**Crystals of four elements: mean nearest-neighbour distance and density**

This exercise uses 11 crystals of four elements. Their mean nearest-neighbour distance and density come from calculations with MACE-MPA-0 in MACE. Note the mean atomic mass column. It is taken from the formula, not from the calculations.

\begin{tabular}{lrrrr}
\hline
crystal & structure & mean atomic mass (u) & mean nearest-neighbour distance (Å) & density (g/cm³) \\
\hline
TaNbP2O10 & P4mm & 35 & 1.61 & 4.70 \\
Na7AgB4O10 & P1 & 21 & 1.74 & 2.93 \\
HfSiGe2O8 & C222 & 40 & 1.87 & 6.00 \\
Sc2InCu3O6 & C2/m & 41 & 1.93 & 5.00 \\
ZrHfTi2O8 & Cm & 41 & 1.96 & 5.14 \\
La2PtGeO6 & R-3 & 64 & 2.06 & 8.04 \\
Y6AlGaN8 & P3m1 & 46 & 2.06 & 4.82 \\
Fe3Ni2Ir4Si3 & P-3m1 & 95 & 2.41 & 12.35 \\
KLaSiS4 & P2\_1/m & 48 & 2.41 & 2.96 \\
Fe3Co2Ni2W & Cmm2 & 73 & 2.52 & 10.40 \\
YAlOs3Si & P6\_3/mmc & 119 & 2.61 & 11.94 \\
\hline
\end{tabular}

The mean nearest-neighbour distance ranges from 1.61 Å for TaNbP2O10 to 2.61 Å for YAlOs3Si. Crystals with a higher mean atomic mass mostly have a larger mean nearest-neighbour distance as well. Not every pair follows the trend. Take TaNbP2O10 and Na7AgB4O10, with a mean atomic mass of 35 u and 21 u. The mean nearest-neighbour distance values are 1.61 Å and 1.74 Å. So the mean nearest-neighbour distance of TaNbP2O10 is smaller, against the trend.